# Calculated values of density, mean nearest-neighbour distance, c-axis product of resistivity and mean free path and basal-plane Drude plasma energy, crystals of two elements

Below are the density, mean nearest-neighbour distance, c-axis product of resistivity and mean free path and basal-plane Drude plasma energy of 13 crystals of two elements. All values come from r2SCAN calculations run in the unnamed code.

| crystal | structure | density (g/cm³) | mean nearest-neighbour distance (Å) | c-axis product of resistivity and mean free path (×10⁻¹⁶ Ω m²) | basal-plane Drude plasma energy (eV) |
|---|---|---|---|---|---|
| Cu2Mo | P6/mmm | 9.67 | 2.45 | 5.7 | 4.5 |
| CuPt3 | P4/mmm | 18.73 | 2.67 | 6.3 | 7.6 |
| WB2 | R-3m | 12.46 | 1.93 | 6.5 | 6.1 |
| Pt2Ge | I4/mmm | 15.43 | 2.54 | 6.9 | 5.9 |
| VMo2 | I4/mmm | 9.10 | 2.67 | 8.1 | 7.2 |
| AuPd3 | I4/mmm | 13.78 | 2.80 | 8.2 | 5.4 |
| Cu2Pt | I4/mmm | 13.99 | 2.52 | 10.3 | 7.5 |
| InAu5 | R32 | 16.82 | 2.91 | 10.7 | 7.6 |
| NbW2 | I4/mmm | 15.44 | 2.76 | 11.2 | 7.1 |
| In2Rh | P4/mmm | 8.72 | 2.74 | 20.7 | 6.7 |
| NbAs | WC type | 7.92 | 2.63 | 37.1 | 1.7 |
| Al3Os2 | I4/mmm | 11.22 | 2.56 | 39.3 | 5.1 |
| Al2Re | P6_3/mmc | 8.14 | 2.54 | 40.2 | 4.1 |

Ranked by density, the crystals largely follow the same ranking in basal-plane Drude plasma energy, but the match is not exact. One exception is Pt2Ge compared with VMo2. Its density of 15.43 g/cm³ exceeds the 9.10 g/cm³ of VMo2, while its basal-plane Drude plasma energy of 5.9 eV is lower than the 7.2 eV of VMo2.